The 10 crystals of space group R3m that contain phosphorus in this table are compared by density and band gap. The calculations used r2SCAN and were run in VASP 6.6.1.

```
crystal     density (g/cm³)  band gap (eV)
B5SbP2N2               4.19            0.0
In4BiSbP2              5.71            0.0
Al3B2As2P3             3.22            0.8
Ga4Sb2PN               5.32            0.0
AlGa6As5P2             4.75            1.2
Al2B3P5                2.67            0.6
AlIn4P5                4.32            1.4
Al2PN                  2.74            0.0
Al2In3AsP4             4.13            1.7
B5P3N2                 3.09            0.9
```

The density hardly differs between B5SbP2N2 and Al2In3AsP4, 4.19 g/cm³ against 4.13 g/cm³, whereas the band gap differs clearly, 0.0 eV against 1.7 eV. Sorted by density, the crystals show no systematic order in band gap. The 3 crystals that contain antimony have a mean band gap of 0.0 eV. For the others the mean is 0.9 eV.